The following values of mean nearest-neighbour distance, density of states near the Fermi level and Fermi velocity were computed for 10 crystals that contain tin. All calculations were performed with LDA in SIESTA.

```
crystal,structure,mean nearest-neighbour distance (Å),DOS within 0.2 eV of the Fermi level (states/eV per atom),mean Fermi velocity (×10⁵ m/s)
BaSn,Cmcm,3.245,0.37,3.993
MgSn,rock salt,2.940,0.59,9.944
GeSn,rock salt,2.852,0.52,13.619
CuAgPtSn,F-43m,2.727,0.32,10.274
Cu2AgSn,Heusler,2.684,0.21,12.671
Li2CuSn,F-43m,2.663,0.24,10.376
NiCuPdSn,Pmmm,2.626,0.42,5.995
CoCu2Sn,Heusler,2.563,0.78,4.081
GeSn2C,P3m1,2.319,0.20,4.090
VGeSnC,R3m,2.164,0.60,5.060
```

For the crystals listed here, the mean nearest-neighbour distance cannot be predicted from the Fermi velocity in any clear way.